The table below lists 14 crystals of three elements. For each crystal it gives the elastic constant C13 and elastic constant C11. All values were calculated with MACE-MPA-0 in MACE 0.3.16.

| crystal | C13 (GPa) | C11 (GPa) |
|---|---|---|
| Mn6PdIr (P-6m2) | −28.3 | 206.4 |
| LiInO2 (R-3m) | 34.9 | 219.6 |
| BaTeO4 (I4_1/a) | 39.0 | 93.2 |
| LaSi2Ge2 (P-3m1) | 49.0 | 76.2 |
| CaBi2O6 (P4_2/mnm) | 69.7 | 121.4 |
| ScGaN2 (P3m1) | 73.0 | 170.4 |
| AlFeO3 (R32) | 81.4 | 283.4 |
| MgSnN2 (I-42d) | 122.7 | 176.8 |
| TiVO4 (I-4m2) | 133.6 | 193.2 |
| NbIr6Ge6 (P6/mmm) | 160.1 | 342.8 |
| Ti2NbO6 (P-3m1) | 203.3 | 308.8 |
| NiMoSi2 (P4/mmm) | 207.0 | 301.6 |
| HfMo2N3 (P-6m2) | 225.4 | 494.2 |
| HfNb5N6 (P-6m2) | 243.9 | 581.7 |

Which crystal has the highest elastic constant C11? The answer is HfNb5N6, with 581.7 GPa. The lowest elastic constant C11 is found for LaSi2Ge2, with 76.2 GPa. Now compare the elastic constant C11 with the elastic constant C13. Crystals with a higher elastic constant C11 mostly have a higher elastic constant C13 as well. This is a tendency, not a strict rule. Be careful with this trend. For Mn6PdIr, the elastic constant C11 is 206.4 GPa and the elastic constant C13 is −28.3 GPa. For CaBi2O6, the elastic constant C11 is 121.4 GPa and the elastic constant C13 is 69.7 GPa. Here the higher elastic constant C11 comes with an elastic constant C13 that is lower. Here is one more case that does not follow the tendency. It concerns LiInO2 and ScGaN2. LiInO2 has a higher elastic constant C11 than ScGaN2 (219.6 GPa and 170.4 GPa). But LiInO2 has a lower elastic constant C13 (34.9 GPa and 73.0 GPa). Take the 3 crystals that contain niobium. Their elastic constant C11 averages 411.1 GPa. The other crystals average 212.4 GPa.